Below are 15 films with (10-10) faces that contain tellurium. For each, minimum direct gap and electron affinity were calculated with HSE06@PBE, using GPAW. The structures used here come from a relaxation with PBE. That step came first.

| crystal | crystal structure | film | minimum direct gap (eV) | electron affinity (eV) |
|---|---|---|---|---|
| Mg6Te2SeS3(10-10) | P31m | 19.2 Å | 3.1 | 3.25 |
| MgTe(10-10) | wurtzite | 8.0 Å | 3.2 | 3.09 |
| BeTe(10-10) | wurtzite | 13.8 Å | 3.0 | 2.83 |
| Zn4TeS3(10-10) | – | 13 Å, Te at the surface | 1.5 | 3.40 |
| Mg3Te2S(10-10) | – | 12 Å, S at the surface | 3.2 | 3.09 |
| Mg3Te2Se(10-10) | P6_3mc | 7.8 Å | 3.0 | 3.20 |
| Zn3Te2S(10-10) | – | 11 Å, S at the surface | 2.1 | 3.94 |
| Pb3Te2Se(10-10) | P-3m1 | 11.8 Å | 1.0 | 3.98 |
| Zn3Te2Se(10-10) | – | 11 Å, Se at the surface | 2.2 | 3.79 |
| Zn3Te2O(10-10) | – | 11 Å, O at the surface | 1.3 | 4.39 |
| CdTe(10-10) | wurtzite | 4.0 Å | 2.4 | 3.46 |
| Mg3Cd3Te2SeS3(10-10) | P31m | 19.5 Å | 2.2 | 4.15 |
| ZnTe(10-10) | wurtzite | 3.8 Å | 2.9 | 3.00 |
| HgTe(10-10) | P3_121 | 14.9 Å | 1.4 | 4.15 |
| Zn3TeS2(10-10) | – | 10 Å, Te at the surface | 1.6 | 3.32 |

The electron affinity is largest for Zn3Te2O(10-10) (4.39 eV) and smallest for BeTe(10-10) (2.83 eV). Sorted by minimum direct gap, the crystals show a mostly falling electron affinity. A crystal with a larger minimum direct gap usually has a smaller electron affinity. Mg3Cd3Te2SeS3(10-10) does not follow this. Its minimum direct gap is larger than that of Zn4TeS3(10-10), 2.2 eV against 1.5 eV. Yet its electron affinity is larger: 4.15 eV against 3.40 eV.